The table lists the bulk modulus, Debye temperature and volume per atom of 9 crystals that contain lithium, calculated with SevenNet-0 in SevenNet 0.13.0. The mean atomic mass does not come from the calculations. It follows from the formula.

```json
[
  {"crystal": "NaLi2Lu3Rh3Sb3", "structure": "Imm2", "bulk modulus (GPa)": 101.80, "elastic Debye temperature (K)": 178.7, "volume per atom (Å³)": 18.382, "mean atomic mass (u)": 103.0},
  {"crystal": "LiLuRhSb", "structure": "F-43m", "bulk modulus (GPa)": 114.02, "elastic Debye temperature (K)": 191.9, "volume per atom (Å³)": 17.833, "mean atomic mass (u)": 101.6},
  {"crystal": "LiMn2Se4", "structure": "spinel", "bulk modulus (GPa)": 32.33, "elastic Debye temperature (K)": 184.8, "volume per atom (Å³)": 21.505, "mean atomic mass (u)": 61.8},
  {"crystal": "NaLi3Ta4O12", "structure": "R32", "bulk modulus (GPa)": 127.93, "elastic Debye temperature (K)": 499.3, "volume per atom (Å³)": 11.253, "mean atomic mass (u)": 48.0},
  {"crystal": "LiAgO", "structure": "I4/mmm", "bulk modulus (GPa)": 49.53, "elastic Debye temperature (K)": 281.0, "volume per atom (Å³)": 13.904, "mean atomic mass (u)": 43.6},
  {"crystal": "LiNbS2", "structure": "P3m1", "bulk modulus (GPa)": 69.44, "elastic Debye temperature (K)": 314.1, "volume per atom (Å³)": 16.235, "mean atomic mass (u)": 41.0},
  {"crystal": "Li3AlGa2S6", "structure": "C2/m", "bulk modulus (GPa)": 51.74, "elastic Debye temperature (K)": 393.6, "volume per atom (Å³)": 16.586, "mean atomic mass (u)": 31.6},
  {"crystal": "Li8TiGeO8", "structure": "Amm2", "bulk modulus (GPa)": 77.63, "elastic Debye temperature (K)": 588.9, "volume per atom (Å³)": 10.141, "mean atomic mass (u)": 16.9},
  {"crystal": "Na3LiH8Cl4O4", "structure": "C2/m", "bulk modulus (GPa)": 19.92, "elastic Debye temperature (K)": 338.0, "volume per atom (Å³)": 13.707, "mean atomic mass (u)": 14.5}
]
```

The volume per atom and the Debye temperature largely move in opposite directions. Li3AlGa2S6 and LiAgO go against this tendency: Li3AlGa2S6 has the larger volume per atom (16.586 Å³ against 13.904 Å³), yet its Debye temperature is higher (393.6 K against 281.0 K). NaLi2Lu3Rh3Sb3 shows the lowest Debye temperature, 178.7 K, and Li8TiGeO8 the highest, 588.9 K.